Calculated volume per atom, minimum direct gap and formation energy of crystals of space group I4_1/amd

This section collects the volume per atom, minimum direct gap and formation energy of 19 crystals of space group I4_1/amd. Every value was obtained from r2SCAN calculations carried out in VASP.

| crystal | volume per atom (Å³) | minimum direct gap (eV) | formation energy (eV/atom) |
|---|---|---|---|
| PaYO4 | 12.9 | 3.4 | -4.09 |
| HfZnN2 | 11.3 | 2.2 | -1.19 |
| BaWO4 | 19.3 | 5.0 | -2.84 |
| SrCu2O2 | 14.7 | 2.1 | -1.55 |
| BaCu2O2 | 16.5 | 1.7 | -1.52 |
| NaBiS2 | 23.3 | 1.2 | -0.86 |
| ZrS2 | 24.1 | 1.2 | -1.71 |
| CaZnO2 | 11.9 | 3.6 | -2.37 |
| LaVO4 | 15.2 | 3.4 | -3.33 |
| NaBiTe2 | 32.5 | 0.6 | -0.60 |
| CaCu2O2 | 13.1 | 1.7 | -1.56 |
| Si2Ge | 20.9 | 0.7 | 0.01 |
| BiVO4 | 14.4 | 2.8 | -2.15 |
| LuVO4 | 12.8 | 3.3 | -3.28 |
| CsReO4 | 21.5 | 4.6 | -1.98 |
| ZrO2 | 14.4 | 4.7 | -3.76 |
| ZrHfO4 | 10.8 | 4.0 | -3.80 |
| BaLi2O2 | 15.8 | 3.4 | -2.15 |
| SiGe2 | 21.9 | 0.7 | 0.02 |

The minimum direct gap ranges from 0.6 eV for NaBiTe2 to 5.0 eV for BaWO4. In these crystals, a larger minimum direct gap generally goes along with a lower formation energy.

The trend does not hold for every pair. For BaWO4 the minimum direct gap is 5.0 eV, larger than the 3.4 eV of PaYO4, but the formation energy of BaWO4 is -2.84 eV/atom, which is higher than the -4.09 eV/atom found for PaYO4. CsReO4 and LuVO4 also go against the tendency. Although the minimum direct gap of CsReO4 is larger (4.6 eV compared with 3.3 eV for LuVO4), its formation energy of -1.98 eV/atom is higher than the -3.28 eV/atom found for LuVO4. Averaged over the 13 crystals that contain oxygen, the minimum direct gap is 3.4 eV, compared with 1.1 eV for the others. The minimum direct gap is not monotonic along CaCu2O2 1.7 eV, SrCu2O2 2.1 eV, BaCu2O2 1.7 eV, even though one element is simply replaced by the next heavier member of its group.